## The maximum shift of a host atom, gap between filled and empty levels and outward shift of the neighbours of point defects in crystals that contain oxygen

Calculations with r2SCAN in VASP 6.6.1 gave the maximum shift of a host atom, gap between filled and empty levels and outward shift of the neighbours of 10 point defects in crystals that contain oxygen. The table below shows the results.

| crystal | crystal structure | defect | max. shift of a host atom (Å) | gap between filled and empty levels (eV) | mean outward shift of neighbours (Å) |
|---|---|---|---|---|---|
| Si2GeSnO8 | Immm | O vacancy (next to 2 Si), cell of 35 atoms | 0.8 | 2.90 | 0.2 |
| TiO2 | rutile | Ti vacancy, cell of 23 atoms | 0.6 | 0.55 | 0.2 |
| ScZnInO4 | R3m | In vacancy, cell of 27 atoms | 0.4 | 0.00 | 0.3 |
| Si3SnO8 | Immm | Si vacancy (site 1 of 2), cell of 35 atoms | 0.3 | 0.00 | 0.2 |
| Mg3ZnO4 | Pm-3m | O vacancy (next to 4 Mg and 2 Zn), cell of 31 atoms | 0.3 | 2.58 | 0.0 |
| Mg5ZnO6 | Cmmm | Mg vacancy (site 3 of 3), cell of 23 atoms | 0.2 | 0.00 | 0.1 |
| Zr2HfTiO8 | I-4 | O vacancy (3-fold site), cell of 23 atoms | 0.2 | 0.70 | 0.0 |
| LaZnSbO | P4/nmm | Zn vacancy, cell of 31 atoms | 0.1 | 0.00 | −0.1 |
| HfTiO4 | P2_12_12 | Hf-on-Ti antisite, cell of 24 atoms | 0.1 | 3.40 | 0.1 |
| CuBiSeO | P4/nmm | Cu vacancy, cell of 31 atoms | 0.1 | 0.00 | 0.0 |

No clear link between the maximum shift of a host atom and the gap between filled and empty levels appears in these data.